Table of minimum direct gap, ionisation energy and electron affinity for films with (001) faces

Calculated data: minimum direct gap, ionisation energy and electron affinity of 7 films with (001) faces. Method: PBE+D3. Program: GPAW. Relaxation of the structures was done earlier, with PBE.

```
crystal	crystal structure	film	minimum direct gap (eV)	ionisation energy (eV)	electron affinity (eV)
Si2SeO3(001)	–	7 Å, Se at the surface	2.4	6.440	4.034
ZnSn2O5(001)	Cmcm	10.4 Å	0.7	6.567	5.933
SiO2(001)	–	7 Å, O at the surface	3.6	8.082	4.466
AgCl(001)	rock salt	11.2 Å	2.2	5.611	4.503
ZnO(001)	rock salt	13.0 Å	2.0	5.202	4.500
RbF(001)	rock salt	17.2 Å	4.9	5.681	0.809
Si2SO3(001)	–	7 Å, S at the surface	2.9	7.058	4.183
```

The largest minimum direct gap is that of RbF(001), at 4.9 eV. The smallest minimum direct gap is that of ZnSn2O5(001), at 0.7 eV. A larger minimum direct gap mostly goes with a smaller electron affinity in this table. SiO2(001) goes against this: its minimum direct gap is larger than that of Si2SeO3(001) (3.6 eV against 2.4 eV), yet its electron affinity is larger (4.466 eV against 4.034 eV).